### Table of density, maximum zone-centre phonon frequency without LO shift and minimum optical phonon frequency for a set of crystals that contain tellurium

For 16 crystals that contain tellurium, the density, maximum zone-centre phonon frequency without LO shift and minimum optical phonon frequency have been calculated with PET-OMat-S, using UPET 0.3.1. The results are collected in the table below.

```
crystal       structure  density (g/cm³)  max. phonon at Γ, no LO shift (cm⁻¹)  min. optical phonon at Γ (cm⁻¹)
Pb3Te2Se          P-3m1             7.89                                 125.4                               14
Pb5TeS4            I4/m             7.44                                 198.1                              -48
Mn3CoTe4          P-3m1             7.06                                 163.8                               61
HgCdTe2             R3m             6.43                                 130.6                               24
Hf2SiGeTe8         Pmmm             6.42                                 255.8                              -98
InGeSnSb3Te8         Pm             6.33                                 149.8                               20
Zn2HgTe2Se         P3m1             6.17                                 199.6                               13
Be2CdHgTe4         P3m1             5.97                                 468.8                               22
In8Te6SeS          Cmm2             5.73                                 279.9                              -30
MgZnTe2O8            P2             5.65                                 754.3                              122
MnCdTe2             R3m             5.14                                 179.5                               32
MgCd2Te2Se         P3m1             4.83                                 240.7                               27
Li2GeTe3           Imm2             4.18                                 323.5                               33
InAsTeS2           Imm2             3.96                                 317.8                             -148
La2MgP2Te         P-6m2             3.95                                 485.5                               33
SrLi4TeC            R3m             3.35                                 495.8                               60
```

Crystals with a higher maximum zone-centre phonon frequency without LO shift tend to have a lower density, although the relation is not strict. This does not hold for Hf2SiGeTe8 and MnCdTe2. The maximum zone-centre phonon frequency without LO shift is 255.8 cm⁻¹ for Hf2SiGeTe8 and 179.5 cm⁻¹ for MnCdTe2, while the density is 6.42 g/cm³ and 5.14 g/cm³, so the density of Hf2SiGeTe8 is higher. A similar departure is observed when Be2CdHgTe4 is compared with MgCd2Te2Se. The maximum zone-centre phonon frequency without LO shift is higher for Be2CdHgTe4 (468.8 cm⁻¹) than for MgCd2Te2Se (240.7 cm⁻¹), whereas the density of Be2CdHgTe4 (5.97 g/cm³) is higher than that of MgCd2Te2Se (4.83 g/cm³). The density ranges from 3.35 g/cm³ for SrLi4TeC to 7.89 g/cm³ for Pb3Te2Se. In the phonon table, negative frequencies denote imaginary modes, which indicate that the structure is not stable in this form.